The table below lists the formation energy, mean nearest-neighbour distance and density of 10 crystals of space group P-6m2, which we calculate with MACE-MPA-0 in MACE. Unlike the other values, the mean atomic mass follows from the formula and requires no calculation.

```
crystal    formation energy (eV/atom)  mean atomic mass (u)  mean nearest-neighbour distance (Å)  density (g/cm³)
Pd2BiSb                        -0.388                 135.9                                2.796           10.167
YMn6GeSn5                      -0.181                  83.4                                2.738            7.762
Nb2AsP                         -0.848                  72.9                                2.549            7.397
VMoAs2                         -0.155                  74.2                                2.521            7.737
Ni2SeS                         -0.242                  57.1                                2.427            6.540
HfTaN2                         -1.459                  96.9                                2.223           14.525
Al4AsPO3                       -1.147                  29.1                                2.214            3.336
Sc5GaN6                        -1.587                  31.5                                2.133            3.998
LaYAu2O4                       -2.330                  85.7                                2.115            7.782
ScTlCu2O4                      -1.596                  55.1                                1.937            6.329
```

The density ranges from 3.336 g/cm³ for Al4AsPO3 to 14.525 g/cm³ for HfTaN2. Where the density is higher, the mean atomic mass is mostly higher too.

The tendency does not hold for HfTaN2 and Pd2BiSb. With 14.525 g/cm³ against 10.167 g/cm³, HfTaN2 has the higher density, yet its mean atomic mass is lower: 96.9 u against 135.9 u. What makes Pd2BiSb less dense than HfTaN2 is the space its atoms occupy, 22.20 Å³ per atom against 11.07 Å³. This more than compensates for their higher mean mass.